## Crystals that contain selenium: band gaps

Calculated values of band gaps follow for 7 crystals that contain selenium. Method: PBE0. Program: VASP. Structures were not relaxed in these runs. They had been relaxed earlier with r2SCAN. Mean atomic mass comes from the chemical formula, not from the calculations. Some of these crystals exist only on paper. Calculations like these do not show which ones can be made.

```json
[
  {"crystal": "Cd2PbTe2Se (Cm)", "mean atomic mass (u)": 128, "band gap (eV)": 2.398},
  {"crystal": "InAgSe2 (I-42d)", "mean atomic mass (u)": 95, "band gap (eV)": 1.579},
  {"crystal": "Zn4Te3Se (P-43m)", "mean atomic mass (u)": 90, "band gap (eV)": 2.717},
  {"crystal": "ZnCd3SeS3 (Pm)", "mean atomic mass (u)": 72, "band gap (eV)": 2.946},
  {"crystal": "GeSnSeS3 (Ima2)", "mean atomic mass (u)": 61, "band gap (eV)": 1.597},
  {"crystal": "MgSe (zinc blende)", "mean atomic mass (u)": 52, "band gap (eV)": 4.311},
  {"crystal": "Mg5SeS4 (I-4m2)", "mean atomic mass (u)": 33, "band gap (eV)": 4.687}
]
```

Crystals with a larger band gap mostly have a lower mean atomic mass. Compare Zn4Te3Se and GeSnSeS3. Band gap: 2.717 eV and 1.597 eV. Mean atomic mass: 90 u and 61 u. So Zn4Te3Se has the larger band gap but the higher mean atomic mass.